This table covers 10 films with (110) faces. Their density of states near the Fermi level, work function and surface energy were calculated with r2SCAN using the unnamed code.

| crystal | crystal structure | film | DOS within 0.2 eV of the Fermi level (states/eV per atom) | work function (eV) | surface energy (J/m²) |
|---|---|---|---|---|---|
| Ti2AlGa(110) | Pmmm | 4.6 Å | 1.40 | 4.4 | 1.9 |
| Ru(110) | fcc | 8.0 Å | 1.07 | 4.3 | 2.9 |
| NiSi2(110) | fluorite | 15.2 Å | 0.24 | 4.6 | 1.2 |
| Li2GaAu(110) | F-43m | 4.4 Å | 0.21 | 3.2 | 0.7 |
| NbC(110) | rock salt | 11.0 Å | 0.37 | 3.8 | 3.2 |
| TaC(110) | zinc blende | 8.5 Å | 0.25 | 4.1 | 2.4 |
| MoB4(110) | Immm | 12.6 Å | 0.20 | 5.1 | 2.1 |
| MoSiGe(110) | I4mm | 6.9 Å | 0.66 | 4.2 | 2.0 |
| ZrOs(110) | CsCl type | 13.9 Å | 0.54 | 4.3 | 2.5 |
| AlPd(110) | P2_13 | 6.9 Å | 0.40 | 4.6 | 1.8 |

Of the crystals listed, MoB4(110) has the largest work function, 5.1 eV, and Li2GaAu(110) the smallest, 3.2 eV. Sorting the table by surface energy does not bring the work functions into any clear order.